Films with (001) faces, work function, density of states near the Fermi level and maximum atomic spin moment

For 11 films with (001) faces we now have work function, density of states near the Fermi level and maximum atomic spin moment, calculated at the r2SCAN level in VASP. They are all in the table. The structures used here were relaxed with PBE first.

```
crystal       crystal structure                     film  work function (eV)  DOS within 0.2 eV of the Fermi level (states/eV per atom)  max. spin moment of an atom (μB)
MnGe(001)                 P2_13                    9.5 Å               4.355                                                        0.5                               3.6
Sr2CrO4(001)             I4/mmm                   19.1 Å               3.156                                                        0.5                               2.0
Fe(001)                     bcc                   11.3 Å               3.760                                                        0.6                               3.2
Co3Cu2(001)                Immm                   19.0 Å               4.502                                                        0.8                               1.9
Co3Ir2(001)                Immm                    6.5 Å               4.905                                                        1.2                               2.1
LaMnSi2(001)               Cmcm                    4.0 Å               3.390                                                        0.5                               3.7
Fe2Ni3(001)                   –  13 Å, Ni at the surface               4.289                                                        0.8                               3.0
Co5Ru(001)                 P2/m                   12.4 Å               5.068                                                        0.8                               2.0
Cs2Mo(001)                 Pnma                   12.6 Å               1.842                                                        0.7                               4.0
VO2(001)                 rutile                    7.1 Å               5.222                                                        0.3                               1.1
Mn2As(001)               P4/nmm                   19.0 Å               3.760                                                        0.6                               3.9
```

Roughly speaking, work function runs against maximum atomic spin moment: a larger maximum atomic spin moment mostly goes with a smaller work function. Not every pair follows it. For MnGe(001) the maximum atomic spin moment is 3.6 μB and for Sr2CrO4(001) it is 2.0 μB, but the work function of MnGe(001) (4.355 eV) is larger than that of Sr2CrO4(001) (3.156 eV). Cs2Mo(001) comes out with the largest maximum atomic spin moment, 4.0 μB. The smallest maximum atomic spin moment belongs to VO2(001), at 1.1 μB. If we group the 3 crystals that contain manganese on their own, their maximum atomic spin moment averages 3.7 μB. The others average 2.4 μB.